The table reports elastic constant C33, density and maximum zone-centre phonon frequency without LO shift for 11 crystals of space group P6/mmm that contain boron. These values were not measured but calculated, with PET-OMAD-S in UPET.

\begin{tabular}{lrrr}
\hline
crystal & C33 (GPa) & density (g/cm³) & max. phonon at Γ, no LO shift (cm⁻¹) \\
\hline
LuB2 & 224.47 & 9.96 & 713 \\
MgB2 & 305.43 & 2.68 & 743 \\
ScB2 & 328.67 & 3.75 & 767 \\
ScNbB4 & 337.79 & 5.36 & 786 \\
NbB2 & 344.62 & 6.96 & 764 \\
ZrB2 & 356.62 & 6.20 & 740 \\
HfB2 & 364.30 & 11.35 & 764 \\
TaB2 & 373.23 & 12.41 & 777 \\
WB2 & 384.68 & 13.08 & 854 \\
AlB2 & 394.02 & 3.18 & 938 \\
TiB2 & 443.78 & 4.59 & 886 \\
\hline
\end{tabular}

A broad positive relation between elastic constant C33 and maximum zone-centre phonon frequency without LO shift is seen: the crystals with a higher elastic constant C33 mostly show a higher maximum zone-centre phonon frequency without LO shift. An exception to this tendency is provided by ZrB2 and ScB2: ZrB2 has the higher elastic constant C33 of the two (356.62 GPa against 328.67 GPa), yet its maximum zone-centre phonon frequency without LO shift (740 cm⁻¹) is lower than that of ScB2 (767 cm⁻¹).